The table below lists density and lattice parameter a for 15 crystals of space group Pm-3m that contain phosphorus, all calculated with PBEsol in Quantum ESPRESSO.

| crystal | density (g/cm³) | a (Å) |
|---|---|---|
| Ca3PH3 | 1.7 | 5.36 |
| Ca3PCl3 | 2.4 | 5.62 |
| Ca3AsP | 2.5 | 5.35 |
| Mg3PCl3 | 2.5 | 5.19 |
| Sr3PCl3 | 3.2 | 5.95 |
| Al3InP4 | 3.9 | 5.16 |
| Sc4SbP3 | 4.1 | 5.41 |
| Sr3BiP | 4.5 | 5.69 |
| Sc4As3P | 4.7 | 5.37 |
| La3AlP | 4.7 | 5.51 |
| Ba3PN | 5.0 | 5.33 |
| La4As3P | 6.0 | 6.08 |
| La4PSe3 | 6.3 | 6.01 |
| Fe3NiP | 6.3 | 4.07 |
| Zr4PN3 | 6.8 | 4.75 |

The lattice parameter a ranges from 4.07 Å for Fe3NiP to 6.08 Å for La4As3P. Sorting the table by lattice parameter a does not bring the densities into any clear order. Split by whether they contain lanthanum, the crystals give mean lattice parameters a of 5.87 Å for the 3 that do and 5.27 Å for the others.